## Calculated values: densities of crystals of space group P3_121

Below are 11 crystals of space group P3_121 with their densities. The values come from calculations with r2SCAN, run in VASP. The mean atomic mass is not a calculated result. It follows from the formula.

```
crystal  mean atomic mass (u)  density (g/cm³)
HgTe                      164              8.4
Sn                        119              6.9
Br                         80              3.7
Bi                        209             10.1
Ba                        137              3.8
SiO2                       20              2.6
B                          11              2.8
Pd                        106             11.9
Ga                         70              6.2
Ti                         48              4.6
Mg                         24              1.8
```

In general, the higher the density, the higher the mean atomic mass. An exception is B. It has a higher density than Mg (2.8 g/cm³ and 1.8 g/cm³), yet a lower mean atomic mass (11 u and 24 u). The volume per atom of Mg is 22.36 Å³. That of B is 6.36 Å³. This difference makes Mg less dense, even with its heavier atoms. Density is mean atomic mass over volume per atom.